## Mean nearest-neighbour distance, maximum zone-centre phonon frequency without LO shift and effective electron mass of crystals that contain tellurium

What follows are the calculated mean nearest-neighbour distance, maximum zone-centre phonon frequency without LO shift and effective electron mass of 9 crystals that contain tellurium. The method was r2SCAN+D3(BJ), and the program was VASP 6.6.1.

| crystal | mean nearest-neighbour distance (Å) | max. phonon at Γ, no LO shift (cm⁻¹) | electron mass (mₑ) |
|---|---|---|---|
| As2Te3 (C2/m) | 2.706 | 204.50 | 0.1 |
| Al4TeSe2S (P3m1) | 2.465 | 465.83 | 0.5 |
| Mg2In2Te2S3 (P-3m1) | 2.562 | 395.14 | 0.3 |
| Bi2Te3 (R-3m) | 3.100 | 146.27 | 0.1 |
| BiTeCl (P6_3mc) | 2.986 | 196.54 | 0.2 |
| In2TeSe (P-6m2) | 2.739 | 216.04 | 0.1 |
| BiSbTe2Se (P2/m) | 3.001 | 173.78 | 0.1 |
| Bi2Te2Se (R-3m) | 3.052 | 155.76 | 0.1 |
| In2TeSe (P6_3mc) | 2.742 | 214.75 | 0.1 |

Crystals with a larger mean nearest-neighbour distance tend to have a lower maximum zone-centre phonon frequency without LO shift. Compare In2TeSe (P-6m2) with As2Te3. The mean nearest-neighbour distance is 2.739 Å for In2TeSe (P-6m2) and 2.706 Å for As2Te3. The maximum zone-centre phonon frequency without LO shift is 216.04 cm⁻¹ for In2TeSe (P-6m2) and 204.50 cm⁻¹ for As2Te3. So In2TeSe (P-6m2) has the larger mean nearest-neighbour distance but the higher maximum zone-centre phonon frequency without LO shift. The 4 crystals that contain bismuth have a mean maximum zone-centre phonon frequency without LO shift of 168.09 cm⁻¹. The others average 299.25 cm⁻¹. At the top of the maximum zone-centre phonon frequency without LO shift scale sits Al4TeSe2S, with 465.83 cm⁻¹. At the bottom sits Bi2Te3, with 146.27 cm⁻¹.